**Extinction coefficient at 589 nm and refractive index at 589 nm across crystals of space group I-42m**

We calculate the extinction coefficient at 589 nm and refractive index at 589 nm of 12 crystals of space group I-42m with r2SCAN (shifted to the HSE06 gap), using VASP, and collect the results in the table below. Only the mean atomic mass derives from the formula itself, not from the calculations.

| crystal | extinction coefficient at 589 nm | refractive index at 589 nm | mean atomic mass (u) |
|---|---|---|---|
| Zr3HfO8 | 0.00 | 2.176 | 48.3 |
| Li2GaInS4 | 0.00 | 2.246 | 40.8 |
| GaInAg2S4 | 0.18 | 2.593 | 66.1 |
| GaInCu2S4 | 0.24 | 2.774 | 55.0 |
| ZnCu2GeS4 | 0.18 | 2.962 | 49.2 |
| CdCu2SiSe4 | 0.22 | 2.978 | 72.9 |
| Cu2HgGeS4 | 0.39 | 3.131 | 66.1 |
| ZnCu2GeSe4 | 0.89 | 3.256 | 72.6 |
| CdCu2GeSe4 | 0.92 | 3.477 | 78.5 |
| ZnBeSi2As4 | 0.20 | 3.503 | 53.8 |
| ZnBeSn2As4 | 0.48 | 4.062 | 76.4 |
| ZnIn2SnSb4 | 1.53 | 4.104 | 112.6 |

Of all crystals listed, ZnIn2SnSb4 shows the highest refractive index at 589 nm, at 4.104, while Zr3HfO8 shows the lowest, at 2.176. The data show a broad trend in which the extinction coefficient at 589 nm is higher where the refractive index at 589 nm is higher.

Compared with Cu2HgGeS4, ZnBeSi2As4 has a higher refractive index at 589 nm (3.503 against 3.131) but a lower extinction coefficient at 589 nm (0.20 against 0.39), contrary to the trend. ZnBeSn2As4 and CdCu2GeSe4 form a further counterexample. Although ZnBeSn2As4 has the higher refractive index at 589 nm (4.062 versus 3.477), it has a lower extinction coefficient at 589 nm, with 0.48 against 0.92 for CdCu2GeSe4. Averaged over the 5 crystals that contain zinc, the refractive index at 589 nm is 3.577, compared with 2.768 for the rest.

The results do not reveal which of these crystals can be produced. Several of them remain purely theoretical.